Project table of crystals of space group P6/mmm that contain germanium with density and mean nearest-neighbour distance

We ran r2SCAN calculations in GPAW 26.7.0 on 7 crystals of space group P6/mmm that contain germanium and collected their density and mean nearest-neighbour distance in the table below. Keep in mind that the mean atomic mass is fixed by the formula and is not an output of the calculations.

```
crystal   density (g/cm³)  mean nearest-neighbour distance (Å)  mean atomic mass (u)
MgCo6Ge6            8.116                               2.4205                    63
TaCo6Ge6            9.794                               2.4280                    75
ZrFe6Ge6            7.859                               2.5428                    66
Ca2PtGe3            4.814                               2.6537                    82
PtGe2              11.147                               2.6928                   113
Sr2PtGe3            4.797                               2.7115                    98
Ba2PtGe3            4.593                               2.7679                   115
```

If you sort by mean nearest-neighbour distance, you will see the mean atomic mass climb along with it for most of the crystals, though not for every one. An exception to watch for is ZrFe6Ge6. Its mean nearest-neighbour distance of 2.5428 Å is above the 2.4280 Å of TaCo6Ge6, and still its mean atomic mass (66 u) is lower than that of TaCo6Ge6 (75 u). The largest mean nearest-neighbour distance belongs to Ba2PtGe3, with 2.7679 Å, and the smallest mean nearest-neighbour distance to MgCo6Ge6, with 2.4205 Å.